Crystals of space group C2 that contain phosphorus: volume per atom, band gap and density

Volume per atom, band gap and density were calculated for 9 crystals of space group C2 that contain phosphorus with PBEsol in VASP 6.6.1 and are collected below.

```
crystal,volume per atom (Å³),band gap (eV),density (g/cm³)
Ta4AsP3,15.86,0.0,11.67
Ta2Nb2AsP3,15.90,0.0,9.34
AlGa2P3,20.22,1.5,3.55
Cd2Si2AsP3,21.62,1.2,4.31
Cd2Ge2AsP3,22.84,0.5,4.89
AlGaIn2As2P2,23.98,0.8,4.66
Cd2Ge2As3P,24.29,0.0,5.35
Cd2Sn2AsP3,25.78,0.2,5.07
Al2Ga2Bi2SbP,27.75,0.0,5.72
```

Down the group, band gap falls at each step: Cd2Si2AsP3 1.2 eV, Cd2Ge2AsP3 0.5 eV, Cd2Sn2AsP3 0.2 eV. Crystals with a larger band gap mostly have a lower density. These calculations do not show whether all of these crystals can be made. Some exist only on paper.